This table gives calculated values of maximum shift of a host atom and gap between filled and empty levels for 17 point defects in crystals that contain magnesium. The calculations were done with r2SCAN in VASP.

| crystal | crystal structure | defect | max. shift of a host atom (Å) | gap between filled and empty levels (eV) |
|---|---|---|---|---|
| Mg2Ge | antifluorite | Mg-on-Ge antisite, cell of 24 atoms | 0.07 | 0.00 |
| Mg2Zn3O5 | Cm | Mg-on-Zn antisite (site 1 of 3), cell of 30 atoms | 0.02 | 2.28 |
| Mg2SiGeO6 | Cm | Mg vacancy (6-fold site), cell of 29 atoms | 1.45 | 1.19 |
| SrMg2N2 | P4mm | N interstitial, cell of 31 atoms | 0.75 | 0.75 |
| MgZnAl2Ga2O8 | Imm2 | Mg-on-Ga antisite, cell of 28 atoms | 0.07 | 0.00 |
| Mg2Si | antifluorite | Si-on-Mg antisite, cell of 24 atoms | 0.10 | 0.00 |
| MgSiO3 | R3c | Mg vacancy, cell of 39 atoms | 0.17 | 0.04 |
| Mg3Zn2CdO6 | P3m1 | Cd-on-Zn antisite (site 1 of 2), cell of 36 atoms | 0.20 | 1.26 |
| MgSiP2O8 | Amm2 | P vacancy (site 1 of 2), cell of 23 atoms | 0.65 | 0.00 |
| Mg2SeS | R3m | S vacancy (site 2 of 2), cell of 31 atoms | 0.26 | 1.80 |
| Mg3ZnSiGeO8 | P3m1 | O vacancy (site 3 of 4), cell of 27 atoms | 0.14 | 2.93 |
| CaMg2As2 | P-3m1 | Ca-on-Mg antisite, cell of 30 atoms | 0.13 | 1.70 |
| Mg2Cd3Te5 | R3m | Te vacancy (site 2 of 5), cell of 29 atoms | 1.11 | 1.44 |
| Mg3Cd3Te5Se | P3m1 | Se interstitial, cell of 37 atoms | 1.31 | 1.62 |
| MgV2O6 | C2/m | Mg-on-V antisite, cell of 27 atoms | 0.99 | 1.66 |
| Mg2Hf3O8 | P6_3mc | Mg vacancy (4-fold site), cell of 25 atoms | 0.25 | 1.04 |
| Mg2GeO4 | spinel | O vacancy, cell of 27 atoms | 0.16 | 2.73 |

There is no clear link between the gap between filled and empty levels and the maximum shift of a host atom among these crystals. Averaged over the 3 crystals that contain cadmium, the maximum shift of a host atom is 0.87 Å, compared with 0.37 Å for the remaining crystals.